Films with (11-20) faces that contain silicon: minimum direct gap and electron affinity

We calculated the minimum direct gap and electron affinity of 11 films with (11-20) faces that contain silicon with LDA, using GPAW 26.7.0. The results are given in the table.

| crystal | crystal structure | film | minimum direct gap (eV) | electron affinity (eV) |
|---|---|---|---|---|
| Si2GeC(11-20) | P3m1 | 3.4 Å | 0.65 | 4.45 |
| Si2Ge5C(11-20) | P3m1 | 9.4 Å | 0.28 | 4.67 |
| In2SiS(11-20) | R3m | 8.5 Å | 0.32 | 4.71 |
| Y2Ni2SiTe(11-20) | R3m | 8.6 Å | 0.23 | 3.31 |
| Si2Ge2SnC(11-20) | P3m1 | 3.8 Å | 0.82 | 4.52 |
| Si3Ge(11-20) | P3m1 | 3.8 Å, H-capped | 3.01 | 2.92 |
| SiGeSn2(11-20) | R3m | 4.2 Å, H-capped | 1.79 | 3.47 |
| Si(11-20) | P6_3/mmc | 5.7 Å, H-capped | 2.21 | 3.30 |
| SiGe3(11-20) | R3m | 9.8 Å, H-capped | 0.93 | 3.66 |
| HfSiC2(11-20) | P3m1 | 6.7 Å | 1.18 | 2.93 |
| Si2Ge3Sn(11-20) | P3m1 | 6.0 Å, H-capped | 1.48 | 3.20 |

The electron affinity ranges from 2.92 eV for Si3Ge(11-20) to 4.71 eV for In2SiS(11-20). The electron affinity tends to fall as the minimum direct gap rises. Si2Ge2SnC(11-20) and Y2Ni2SiTe(11-20) go against this tendency. The minimum direct gap of Si2Ge2SnC(11-20) is larger (0.82 eV against 0.23 eV), yet its electron affinity is larger (4.52 eV against 3.31 eV). The mean electron affinity is 4.14 eV over the 4 crystals that contain carbon and 3.51 eV over the remaining ones.